# Worked example: minimum direct gap and surface energy of films that contain phosphorus

In this exercise we work with 11 films that contain phosphorus, whose minimum direct gap and surface energy were computed at the PBEsol level in VASP.

| crystal | crystal structure | film | minimum direct gap (eV) | surface energy (J/m²) |
|---|---|---|---|---|
| Al2InP3(010) | Imm2 | 17.8 Å | 1.6 | 1.0 |
| Al2AsP(100) | Pmn2_1 | 7.9 Å | 1.7 | 0.8 |
| Ga2In2BiP3(010) | Cm | 6.1 Å | 0.4 | 0.6 |
| BaZn2P2(101) | I4/mmm | 3.8 Å | 0.7 | 0.7 |
| Ga2AsP(11-20) | R3m | 5.9 Å | 0.5 | 0.8 |
| Ga3As2P(100) | Imm2 | 4.0 Å | 1.7 | 0.6 |
| AlGaInP3(010) | Imm2 | 9.9 Å | 1.4 | 0.8 |
| AlBP2(11-20) | P3m1 | 10.5 Å | 0.9 | 0.6 |
| Al6As5P(010) | Cm | 12.0 Å | 1.5 | 0.8 |
| RbTiPBr2(11-20) | P-6m2 | 6.3 Å | 1.4 | 0.2 |
| Al5As4P(11-20) | R3m | 6.0 Å | 0.3 | 0.9 |

Within this table, surface energy and minimum direct gap show no clear relation.